## Calculated maximum zone-centre phonon frequency without LO shift and mean nearest-neighbour distance of crystals of space group Fm-3m

This table collects calculated maximum zone-centre phonon frequency without LO shift and mean nearest-neighbour distance for 16 crystals of space group Fm-3m, obtained with PET-OMAD-S as implemented in UPET 0.3.1.

```
crystal    max. phonon at Γ, no LO shift (cm⁻¹)  mean nearest-neighbour distance (Å)
Sr2FeH6                                 1657.84                                 1.83
CuW2O6                                   990.60                                 2.00
K2TaAsO6                                 839.18                                 2.06
Ba2YNbO6                                 788.33                                 2.21
MgPb2TeO6                                749.38                                 2.15
Zr3PbO4F6                                642.02                                 2.18
KNaZn2F6                                 536.58                                 2.18
ScF3                                     450.52                                 2.28
Sr6BiAsN2                                415.51                                 2.77
ScPb2PS6                                 408.61                                 2.45
Ba2LaSbS6                                402.04                                 2.71
K2TeCl6                                  291.87                                 2.77
Cs2TeCl6                                 278.94                                 2.81
Ag2SeBr6                                 238.65                                 2.74
Mg2CdWTe6                                206.01                                 2.91
Cs2LiSbI6                                196.63                                 3.17
```

Across the table, maximum zone-centre phonon frequency without LO shift and mean nearest-neighbour distance tend to move in opposite directions: where the maximum zone-centre phonon frequency without LO shift is higher, the mean nearest-neighbour distance is mostly smaller. Compared with Ba2LaSbS6, Sr6BiAsN2 has the higher maximum zone-centre phonon frequency without LO shift (415.51 cm⁻¹ against 402.04 cm⁻¹), but its mean nearest-neighbour distance, 2.77 Å, is larger than the 2.71 Å of Ba2LaSbS6. Among these crystals, the largest mean nearest-neighbour distance belongs to Cs2LiSbI6, at 3.17 Å, and the smallest to Sr2FeH6, at 1.83 Å.